Computed formation energies of crystals of space group Pmmm

The following 9 crystals of space group Pmmm were calculated with PBE. The program was GPAW. The table shows their formation energies. The mean atomic mass in the table was not computed. It is fixed by the chemical formula.

```
crystal,formation energy (eV/atom),mean atomic mass (u)
LiMnFeNi,0.19,44.1
Ta2AlCu,-0.06,113.1
CaLiAlSb2,-0.11,63.5
NbVW2Si4Ge4,-0.22,76.2
BaMgGa4,-0.22,73.4
Mn2ZnAl4Ni,-0.27,42.7
CaLiAlP2,-0.28,27.2
HfSi2SnO8,-2.29,40.1
Mg3HgF8,-2.93,35.5
```

On the whole, the formation energy is higher where the mean atomic mass is higher. This is a tendency, not a law. NbVW2Si4Ge4 is an exception. Its mean atomic mass is higher than that of LiMnFeNi (76.2 u against 44.1 u). Yet its formation energy, -0.22 eV/atom, is lower than that of LiMnFeNi, 0.19 eV/atom. Of all entries, LiMnFeNi has the highest formation energy (0.19 eV/atom). At the other end stands Mg3HgF8, with -2.93 eV/atom.